Using GPAW with PBEsol, we calculated the volume per atom and density of 9 crystals of three elements, and the results are collected in the table. Values of mean atomic mass follow from the formula alone.

```
crystal   structure  volume per atom (Å³)  density (g/cm³)  mean atomic mass (u)
CsAuSe         Cmcm                 35.43             6.39                   136
In2SbP         P3m1                 29.56             5.37                    96
Cs2RuCl6      Fm-3m                 28.53             3.75                    64
Cd2HgSe3      I-4m2                 28.37             6.46                   110
In2TeS2      I4/mmm                 22.88             6.12                    84
Ta6SnPb        Pm-3                 18.47            15.87                   176
In2Ag9Au       Cmmm                 17.39            11.12                   116
AlFe2Mo      I4/mmm                 12.28             7.93                    59
VCo2Ge      Heusler                 11.60             8.64                    60
```

Volume per atom and density tend to move in opposite directions here: where the volume per atom is larger, the density is usually lower. For CsAuSe (volume per atom 35.43 Å³, density 6.39 g/cm³) and Cs2RuCl6 (volume per atom 28.53 Å³, density 3.75 g/cm³), the tendency fails: the larger volume per atom belongs to CsAuSe, yet its density is higher.

CsAuSe is the denser of the two even though its volume per atom is larger. The reason is atomic mass: its atoms average 136 u, against 64 u for Cs2RuCl6. Density is mean atomic mass over volume per atom, so the heavier atoms outweigh the extra room. Among all entries, Ta6SnPb shows the highest density (15.87 g/cm³) and Cs2RuCl6 the lowest (3.75 g/cm³).